**Calculated bulk modulus and elastic constant C13, crystals of two elements**

The following table holds bulk modulus and elastic constant C13 of 15 crystals of two elements, as computed with SevenNet-l3i5 in SevenNet. Unlike the other columns, the mean atomic mass is read off the formula rather than computed.

```
crystal          bulk modulus (GPa)  C13 (GPa)  mean atomic mass (u)
NaO3 (I4/mcm)                 32.53       9.48                    18
WO3 (P6/mmm)                 163.16      23.09                    58
ZnTe (P6_422)                 49.31      39.24                    96
Ge3Pb (P3m1)                  50.17      41.68                   106
GeSn (wurtzite)               55.81      45.45                    96
Si11Pb (P3m1)                 70.75      46.49                    43
Al3Cu5 (P-6m2)               119.74      67.41                    50
Al5Ni (I4/mcm)                98.03      69.64                    32
CoAg (WC type)               135.88      71.08                    83
Ag2Pd7 (P-31m)               150.38     102.87                   107
CoCu (WC type)               198.75     116.94                    61
Fe4Ni3 (I4mm)                156.17     121.76                    57
TiB2 (P6/mmm)                251.60     137.98                    23
TaAs (I4_1md)                189.34     146.43                   128
Zr3O2 (R-3c)                 227.99     188.74                    61
```

- The elastic constant C13 is highest for Zr3O2 (188.74 GPa) and lowest for NaO3 (9.48 GPa).
- We see a general tendency for a higher elastic constant C13 to go with a higher bulk modulus.
- Not every pair follows the pattern. For Al5Ni and WO3, the elastic constants C13 are 69.64 GPa and 23.09 GPa, so Al5Ni has the higher elastic constant C13, yet the bulk moduli are 98.03 GPa and 163.16 GPa, and the bulk modulus of Al5Ni is the lower one.